Sheets that contain chlorine: computed layer spacing, energy above the bulk and mean nearest-neighbour distance

The table below lists layer spacing, energy above the bulk and mean nearest-neighbour distance for 6 sheets that contain chlorine, all calculated with SevenNet-l3i5+D3(BJ) in SevenNet 0.13.0.

\begin{tabular}{lrrrr}
\hline
crystal & form & layer spacing (Å) & energy above the bulk (J/m²) & mean nearest-neighbour distance (Å) \\
\hline
In2NCl & 2 layers & 5.4346 & 0.4 & 2.213 \\
MgCdCl4 & 2 layers & 5.8293 & 0.2 & 2.541 \\
LiBiCl4 & 3 layers & 5.9350 & 0.2 & 2.628 \\
Mg2BrCl3 & 2 layers & 6.0452 & 0.2 & 2.536 \\
BiTeCl & 2 layers & 6.2773 & 0.3 & 2.980 \\
Bi2PICl2 & 2 layers & 10.8440 & 0.3 & 2.760 \\
\hline
\end{tabular}

Bi2PICl2 comes out on top for layer spacing with 10.8440 Å, while In2NCl sits at the bottom with 5.4346 Å. Sorting by mean nearest-neighbour distance mostly sorts by layer spacing as well: crystals with a larger mean nearest-neighbour distance generally show a larger layer spacing. MgCdCl4 goes against this: its mean nearest-neighbour distance is larger than that of Mg2BrCl3 (2.541 Å against 2.536 Å), yet its layer spacing is smaller (5.8293 Å against 6.0452 Å).